# Comparison of maximum atomic spin moment, formation energy and degree of spin polarisation near the Fermi level across crystals that contain lithium

This table collects the maximum atomic spin moment, formation energy and degree of spin polarisation near the Fermi level of 8 crystals that contain lithium. The values come from PBEsol calculations carried out in SIESTA 5.4.2.

```
crystal            max. spin moment of an atom (μB)  formation energy (eV/atom)  degree of spin polarisation (%)
K2LiFeH6 (P4/mmm)                              2.30                     −0.1193                             81.5
Na2LiMnF6 (Fm-3m)                              3.55                     −2.7726                            100.0
Cs2LiMnF6 (Fm-3m)                              3.59                     −2.8742                            100.0
K2LiMnF6 (Fm-3m)                               3.57                     −2.9018                            100.0
Rb2LiMnF6 (Fm-3m)                              3.58                     −2.8893                            100.0
LiFePd2O4 (C2/m)                               1.91                     −1.1180                             19.0
LiVNCl (P-6m2)                                 0.67                     −0.8993                             26.6
Li2FeCuO4 (I-4m2)                              2.89                     −1.4564                             14.2
```

The maximum atomic spin moment ranges from 0.67 μB for LiVNCl to 3.59 μB for Cs2LiMnF6. A higher formation energy generally goes with a smaller maximum atomic spin moment.

Cs2LiMnF6 and K2LiMnF6 depart from this. Cs2LiMnF6 has the higher formation energy (−2.8742 eV/atom against −2.9018 eV/atom), yet its maximum atomic spin moment is larger (3.59 μB against 3.57 μB). Crystals that contain fluorine, 4 in number, show a mean maximum atomic spin moment of 3.57 μB, while the others show 1.94 μB. Down the group, the maximum atomic spin moment rises at every step: Na2LiMnF6 3.55 μB, K2LiMnF6 3.57 μB, Rb2LiMnF6 3.58 μB, Cs2LiMnF6 3.59 μB.